For this exercise we take 7 films that contain nitrogen and tabulate their surface energy, minimum direct gap, electron affinity and mean nearest-neighbour distance, values that were calculated with PBEsol using the unnamed code.

| crystal | crystal structure | film | surface energy (J/m²) | minimum direct gap (eV) | electron affinity (eV) | mean nearest-neighbour distance (Å) |
|---|---|---|---|---|---|---|
| Sc4AlGaN6(010) | C2/m | 13.8 Å | 2.7 | 0.6 | 2.79 | 2.0960 |
| AlN(110) | zinc blende | 13.9 Å | 2.4 | 2.7 | 3.03 | 1.8630 |
| GaN(110) | zinc blende | 6.4 Å | 1.9 | 1.8 | 4.22 | 1.8855 |
| Hf2CN4(10-11) | P-3m1 | 11.3 Å | 1.0 | 2.8 | 2.91 | 1.7096 |
| Sn3N4(0001) | P6_3/m | 3.4 Å | 0.9 | 1.4 | 4.90 | 2.0165 |
| Ba2ZnAsN(010) | P2_1/m | 8.3 Å | 0.8 | 0.8 | 2.15 | 2.2335 |
| CsCN(010) | Amm2 | 14.4 Å | 0.1 | 4.6 | 1.53 | 1.8531 |

There is a general tendency for the minimum direct gap to be smaller in crystals whose mean nearest-neighbour distance is larger, even if not every pair follows it. Ba2ZnAsN(010) and Sc4AlGaN6(010) go against this tendency. Ba2ZnAsN(010) has the larger mean nearest-neighbour distance (2.2335 Å against 2.0960 Å), yet its minimum direct gap is larger: 0.8 eV against 0.6 eV.